Here we present elastic constant C11, Young's modulus and maximum zone-centre phonon frequency without LO shift for 14 crystals that contain cadmium, all calculated with PBE in VASP 6.6.1.

```
crystal,C11 (GPa),Young's modulus (GPa),"max. phonon at Γ, no LO shift (cm⁻¹)"
MgGa4CdO8 (F-43m),204,164.5,708.1
Cd4SiSnO8 (F-43m),172,97.6,720.5
Cd2HgS3 (P3m1),81,45.6,276.0
CdS2 (Pa-3),81,57.8,477.4
LiMgCdPd (F-43m),77,62.7,334.4
Mg2ZnCdS4 (I-42m),76,57.7,333.4
CdPbTeSe (R3m),71,49.6,124.2
Cd3SnTe4 (P4/mmm),70,54.9,116.0
Mg3Zn2CdTe6 (P3m1),59,38.7,273.7
Al2CdTe4 (spinel),58,48.9,307.4
MgCd2Te3 (I-4m2),56,35.0,251.9
InCd3 (Cu3Au type),53,12.9,109.2
Cd2AsCl (P3m1),49,17.5,197.2
Sc2CdS4 (I-4),29,24.4,339.2
```

Crystals with a higher elastic constant C11 tend to have a higher Young's modulus as well. For Cd2HgS3 and Cd3SnTe4 the pattern is reversed: Cd2HgS3 leads in elastic constant C11 (81 GPa against 70 GPa), yet its Young's modulus is lower (45.6 GPa against 54.9 GPa). In this set, the Young's modulus spans 12.9 GPa (InCd3) to 164.5 GPa (MgGa4CdO8).